**Density and minimum direct gap of crystals that contain oxygen**

Using the unnamed code with r2SCAN+D3(BJ)-ATM, the density and minimum direct gap were calculated for 16 crystals that contain oxygen, and the results are collected in the table below. It should be said that the mean atomic mass is taken from the formula and not from the calculations.

```
crystal,structure,mean atomic mass (u),density (g/cm³),minimum direct gap (eV)
SiO2,P3_221,20.0,2.7,6.94
MgSiO3,Cmcm,20.1,4.1,6.12
La2Si2O7,P2_1/m,40.5,4.6,5.52
LaScO3,Pnma,46.4,5.8,4.51
YTaSi2O8,I-4m2,37.8,5.7,4.07
Zr4HfO10,Immm,46.9,7.2,4.04
HfTiO4,C2/m,48.4,6.3,3.43
SrCaZrTiO6,P-42c,36.3,4.8,3.22
Ba2HfTiO6,Fm-3m,59.7,7.3,2.91
Ba2TaBiO6,C2/m,76.1,8.1,2.87
Bi2O3,Fdd2,93.2,9.0,2.74
SrTiO3,P4mm,36.7,5.1,2.71
HfTi3O8,C222,37.5,5.2,2.68
BaNaTiBiO6,F-43m,51.3,6.5,1.31
ZnCdO2,P-4m2,52.4,6.3,0.37
InClO,Fddd,55.4,5.8,0.28
```

- Of the crystals in the table, Bi2O3 has the highest density, at 9.0 g/cm³, and SiO2 has the lowest density, at 2.7 g/cm³.
- On the whole, the mean atomic mass tends to be higher where the density is higher.
- Zr4HfO10 departs from this tendency: its density is higher than that of InClO (7.2 g/cm³ against 5.8 g/cm³), yet its mean atomic mass is lower (46.9 u against 55.4 u).
- The heavier atoms of InClO would on their own raise the density, but they take up more room, at 15.9 Å³ per atom against 10.9 Å³ for Zr4HfO10. As density is the mean atomic mass divided by the volume per atom, this is why InClO ends up the less dense of the two.
- A further exception is SrTiO3. Its density is higher than that of La2Si2O7 (5.1 g/cm³ compared with 4.6 g/cm³), yet its mean atomic mass (36.7 u) is lower than that of La2Si2O7 (40.5 u).
- For La2Si2O7 the volume per atom is 14.7 Å³, compared with 11.9 Å³ for SrTiO3. Because density equals the mean atomic mass divided by the volume per atom, this larger volume is why La2Si2O7 is the less dense crystal despite its heavier atoms.
- The mean density is 7.9 g/cm³ for the 3 crystals that contain bismuth and 5.5 g/cm³ for the others.